### Crystals that contain sulfur and their densities of states near the Fermi level

I ran r2SCAN+rVV10 calculations in VASP for 8 crystals that contain sulfur. The table gives their densities of states near the Fermi level. The geometries come from an earlier relaxation with r2SCAN+D3(BJ). That is not the method behind the values here. The mean atomic mass is not a result of the calculations. It follows from the formula.

```
crystal    structure  DOS within 0.2 eV of the Fermi level (states/eV per atom)  mean atomic mass (u)
Pt2Se3S           Pm                                                       0.08                 109.9
Pt2Se3S           Cm                                                       0.08                 109.9
TaSnSeS3          Pm                                                       0.39                  79.1
HfMoS4            Cm                                                       0.48                  67.1
NbMoSe2S2      P-6m2                                                       0.52                  68.5
ZrMoS4            Cm                                                       0.54                  52.6
TiMoS4            Cm                                                       0.55                  45.3
AsS         wurtzite                                                       0.72                  53.5
```

In the series TiMoS4 0.55 states/eV per atom, ZrMoS4 0.54 states/eV per atom, HfMoS4 0.48 states/eV per atom, one element moves down its group. Each step lowers the density of states near the Fermi level. Density of states near the Fermi level and mean atomic mass mostly move in opposite directions. Where the density of states near the Fermi level is higher, the mean atomic mass is usually lower. Compare NbMoSe2S2 with HfMoS4. NbMoSe2S2 has the higher density of states near the Fermi level of the two, 0.52 states/eV per atom against 0.48 states/eV per atom. Its mean atomic mass is still higher, 68.5 u against 67.1 u.